Crystals that contain carbon: transverse speed of sound, elastic constant C11, static permittivity and minimum direct gap

For 8 crystals that contain carbon, the transverse speed of sound, elastic constant C11, static permittivity and minimum direct gap were calculated with PBEsol, using VASP 6.6.1, and are collected in the table that follows.

```
crystal	structure	transverse speed of sound (km/s)	C11 (GPa)	static relative permittivity	minimum direct gap (eV)
BaMgC2O6	R-3m	3.00	198.66	9.46	4.11
Zr2CN4	P-3m1	2.64	230.96	18.61	2.24
Si5CN8	F-43m	7.35	585.36	16.88	1.98
LiGaC	half-Heusler	5.06	340.48	14.75	1.92
Al4CN2O	I-42m	5.62	239.99	9.80	2.40
Mg2C	antifluorite	5.76	286.61	16.65	1.49
SiC	wurtzite	7.58	503.54	10.63	3.85
Si5PbC6	P31m	5.51	427.46	12.49	2.46
```

The elastic constant C11 ranges from 198.66 GPa for BaMgC2O6 to 585.36 GPa for Si5CN8. A general tendency may be observed here: the higher the transverse speed of sound, the higher, as a rule, the elastic constant C11. One exception is Al4CN2O. Its transverse speed of sound of 5.62 km/s exceeds the 5.06 km/s of LiGaC, while its elastic constant C11, at 239.99 GPa, is lower than that of LiGaC, at 340.48 GPa. A further exception should be recorded. Of Mg2C and Si5PbC6, it is Mg2C that has the higher transverse speed of sound (5.76 km/s, compared with 5.51 km/s for Si5PbC6). Nevertheless, its elastic constant C11 is lower, with 286.61 GPa for Mg2C and 427.46 GPa for Si5PbC6. If we separate the 3 crystals that contain silicon from the rest, we find a mean elastic constant C11 of 505.45 GPa for them and of 259.34 GPa for the others.